Below are vdW-DF-cx results for 9 crystals that contain sodium. The calculations were run in VASP and give the band gap and volume per atom of each crystal.

```
crystal     structure  band gap (eV)  volume per atom (Å³)
NaZnCO3F        P-6m2            2.0                11.401
NaN3             C2/m            4.0                14.662
NaAg2     cubic Laves            0.0                20.383
Na2S3          Cmc2_1            1.2                20.930
Na4SeS5            Cm            1.0                21.333
Na2Se2S        Cmc2_1            0.6                23.467
Na4Se5S            Cm            0.6                23.869
Na2Se3         Cmc2_1            0.5                24.096
NaIn3      Cu3Au type            0.0                25.155
```

Of all crystals listed, NaIn3 has the largest volume per atom (25.155 Å³). NaZnCO3F has the smallest volume per atom (11.401 Å³). The band gap generally decreases with increasing volume per atom. This holds for most, though not necessarily all, of the crystals.

Na2Se2S and NaAg2 run against this trend. Na2Se2S has the larger volume per atom (23.467 Å³ against 20.383 Å³). Yet its band gap is larger, at 0.6 eV against 0.0 eV. Of the crystals listed, 4 contain selenium. These have a mean volume per atom of 23.191 Å³, compared with 18.506 Å³ for the remainder.